We use MACE 0.3.16 with MACE-MPA-0 to calculate the Young's modulus, elastic constant C33 and density of 13 crystals that contain beryllium. The table shows the results.

```
crystal     structure  Young's modulus (GPa)  C33 (GPa)  density (g/cm³)
VBeAg2Se4         I-4                   41.4      55.92             5.20
BeAg2PbSe4        I-4                   33.1      57.73             6.04
BeTeO4            I-4                   47.5      60.06             3.75
ZnBePb2As4      I-42m                   52.9      70.88             6.43
BeSeO4            I-4                   67.5      70.93             3.09
Mg4BeSe5          I-4                   59.5      71.69             3.33
BeSO4             I-4                   71.0      83.55             2.35
CaBe6CdS8       P-42m                   61.4     105.02             2.72
BeHg2SeS2        P3m1                   38.2     131.97             6.58
Be2CdHgS4        P3m1                   63.5     160.37             4.74
TaVBe2Ga2       P-6m2                  251.2     199.59             8.46
BeNiCu2        P4/mmm                  176.3     204.18             7.58
TaVBe2B2        P-6m2                  595.8     486.01             8.15
```

As a rule, the table shows a higher Young's modulus for crystals whose elastic constant C33 is higher. The trend breaks for BeHg2SeS2 and BeSeO4. Although the elastic constant C33 of BeHg2SeS2 is higher (131.97 GPa, compared with 70.93 GPa for BeSeO4), the Young's modulus of BeHg2SeS2 is lower (38.2 GPa, compared with 67.5 GPa). Taking the 3 crystals that contain vanadium as one group, we obtain a mean elastic constant C33 of 247.17 GPa. The other crystals give 101.64 GPa. The series BeSO4 83.55 GPa, BeSeO4 70.93 GPa, BeTeO4 60.06 GPa replaces one element by the next one down its group, and each step lowers the elastic constant C33.